This section turns to 8 crystals that contain bismuth, whose effective hole mass, formation energy and effective electron mass were computed with PBE as implemented in GPAW and are listed in the table that follows.

| crystal | structure | hole mass (mₑ) | formation energy (eV/atom) | electron mass (mₑ) |
|---|---|---|---|---|
| Al4BiSb3 | P-4m2 | 0.12 | -0.111 | 0.050 |
| Ca2Mg4Bi3As | Cm | 0.12 | -0.633 | 0.061 |
| NaSn2BiO6 | P4mm | 1.02 | -1.434 | 0.334 |
| TaPb2BiO6 | Fm-3m | 0.34 | -1.594 | 0.335 |
| Li6BiAs | P4/mmm | 0.28 | -0.601 | 0.351 |
| BiSbO4 | Cmmm | 0.71 | -1.234 | 0.369 |
| ScBiO3 | R3m | 1.68 | -2.327 | 0.521 |
| TaPb2BiO6 | Amm2 | 0.68 | -1.665 | 0.601 |

Of all the crystals listed, Al4BiSb3 shows the highest formation energy (-0.111 eV/atom), while the lowest formation energy belongs to ScBiO3 (-2.327 eV/atom). Looking across the table, the formation energy is mostly lower where the effective hole mass is larger, even if this does not hold for every pair of crystals. NaSn2BiO6 runs against this tendency: its effective hole mass of 1.02 mₑ is larger than that of TaPb2BiO6 (Amm2) (0.68 mₑ), yet its formation energy, -1.434 eV/atom, is higher than the -1.665 eV/atom found for TaPb2BiO6 (Amm2). Taken as a group, the 5 crystals that contain oxygen show a mean formation energy of -1.651 eV/atom, compared with -0.448 eV/atom for the others.